# Calculated lattice parameter a, density and formation energy of crystals of the NiAs type

For 6 crystals of the NiAs type, the lattice parameter a, density and formation energy were computed with vdW-DF-C09. The program used was SIESTA. The table summarises the results.

\begin{tabular}{lrrr}
\hline
crystal & a (Å) & density (g/cm³) & formation energy (eV/atom) \\
\hline
TiSn & 3.870 & 6.3 & -0.12 \\
TiGe & 3.563 & 5.7 & -0.46 \\
NiS & 3.413 & 5.8 & -0.52 \\
SiC & 2.877 & 3.9 & 0.49 \\
TiSi & 2.865 & 4.3 & -0.58 \\
BN & 2.495 & 3.8 & 0.04 \\
\hline
\end{tabular}

In most cases, a crystal whose density is higher also has a lattice parameter a that is larger. The tendency does not hold for every pair. Compare NiS and TiGe: NiS has the higher density (5.8 g/cm³ against 5.7 g/cm³), while its lattice parameter a is smaller (3.413 Å against 3.563 Å). The series TiSi 4.3 g/cm³, TiGe 5.7 g/cm³, TiSn 6.3 g/cm³ is instructive. Only one element changes, moving down a group of the periodic table, and the density rises at every step. Averaged over the 3 crystals that contain titanium, the density comes to 5.4 g/cm³, compared with 4.5 g/cm³ for the others. The density ranges from 3.8 g/cm³ for BN to 6.3 g/cm³ for TiSn.